Point defects in crystals that contain arsenic: change in volume per atom and distance to the site's neighbours

This table collects calculated change in volume per atom and distance to the site's neighbours for 10 point defects in crystals that contain arsenic, obtained with PBEsol in the unnamed plane-wave code.

| crystal | crystal structure | defect | change in volume (%) | mean distance to neighbours (Å) |
|---|---|---|---|---|
| AlInAs2 | I-42d | 25% Pb | 2.56 | 2.786 |
| In3AsP2 | P3m1 | Sb-doped, cell of 24 atoms | 2.77 | 2.749 |
| Al2Ga2As3P | P-4m2 | Pb-doped, +0.5% biaxial strain in the (001) plane, cell of 32 atoms | 1.70 | 2.725 |
| Al3InBAs5 | R3m | Pb-doped, cell of 40 atoms | 0.86 | 2.693 |
| AlGaIn2As2P2 | Cm | Pb-doped, cell of 32 atoms | 1.44 | 2.692 |
| AlIn4As2P3 | R3m | S-doped, cell of 30 atoms | 1.17 | 2.628 |
| Ga2SbAs | P-4m2 | 25% Sn, +2.4% biaxial strain in the (001) plane | 0.15 | 2.603 |
| TaAs | I4_1md | V-doped, cell of 36 atoms | -0.74 | 2.540 |
| EuAl2GaAs | P3m1 | Fe-doped, cell of 30 atoms | -1.42 | 2.529 |
| Sc3B5As8 | Pm | Se-doped, cell of 32 atoms | 1.02 | 2.335 |

The distance to the site's neighbours and the change in volume per atom tend to rise together: a larger distance to the site's neighbours usually goes with a larger change in volume per atom. Pb-doped Al3InBAs5 and S-doped AlIn4As2P3 break the pattern. The distance to the site's neighbours is 2.693 Å for Pb-doped Al3InBAs5 and 2.628 Å for S-doped AlIn4As2P3, yet the change in volume per atom of Pb-doped Al3InBAs5, 0.86 %, is smaller than the 1.17 % of S-doped AlIn4As2P3. The tendency also fails for Ga2SbAs with 25% Sn and Se-doped Sc3B5As8. Although Ga2SbAs with 25% Sn has the larger distance to the site's neighbours, 2.603 Å against 2.335 Å for Se-doped Sc3B5As8, its change in volume per atom of 0.15 % is smaller than that of Se-doped Sc3B5As8, which is 1.02 %.